**Mean nearest-neighbour distance and density of crystals of three elements**

The table below lists the mean nearest-neighbour distance and density of 11 crystals of three elements, which I calculated with PET-OMAD-S in UPET. The mean atomic mass was derived from the formula rather than from the runs.

| crystal | structure | mean atomic mass (u) | mean nearest-neighbour distance (Å) | density (g/cm³) |
|---|---|---|---|---|
| ScOF | P2_1/c | 26.65 | 2.08 | 3.911 |
| V2AlC | R-3m | 35.22 | 2.18 | 4.957 |
| Mo2AlN | P6_3/mmc | 58.22 | 2.28 | 7.702 |
| V4Ge5Sn | I-4 | 68.56 | 2.43 | 6.476 |
| SrCu2As2 | P-3m1 | 72.91 | 2.53 | 6.048 |
| HfTiN | Pmn2_1 | 80.12 | 2.12 | 9.857 |
| TiW2Si3 | Cm | 83.30 | 2.53 | 9.650 |
| LaGa2Pd | Cmmm | 96.19 | 2.69 | 7.704 |
| Zn7CdTe8 | R3m | 99.43 | 2.64 | 5.745 |
| CaGaPt | Pnma | 101.63 | 2.70 | 8.694 |
| In6Sb5N | P31m | 109.31 | 2.54 | 5.985 |

There was a general tendency for a larger mean nearest-neighbour distance to go with a higher mean atomic mass. Mo2AlN and HfTiN did not fit this. The mean nearest-neighbour distance of Mo2AlN was larger (2.28 Å against 2.12 Å), but its mean atomic mass was lower, 58.22 u against 80.12 u. The comparison of LaGa2Pd with In6Sb5N was one more case that did not follow the trend. The mean nearest-neighbour distance was larger for LaGa2Pd, at 2.69 Å compared with 2.54 Å for In6Sb5N, yet the mean atomic mass of LaGa2Pd was lower, at 96.19 u compared with 109.31 u. Of all the crystals in the table, CaGaPt came out with the largest mean nearest-neighbour distance, 2.70 Å, while ScOF came out with the smallest mean nearest-neighbour distance, 2.08 Å. A close pair in mean nearest-neighbour distance was SrCu2As2 and In6Sb5N, at 2.53 Å and 2.54 Å. Their mean atomic mass was not close at all: 72.91 u and 109.31 u.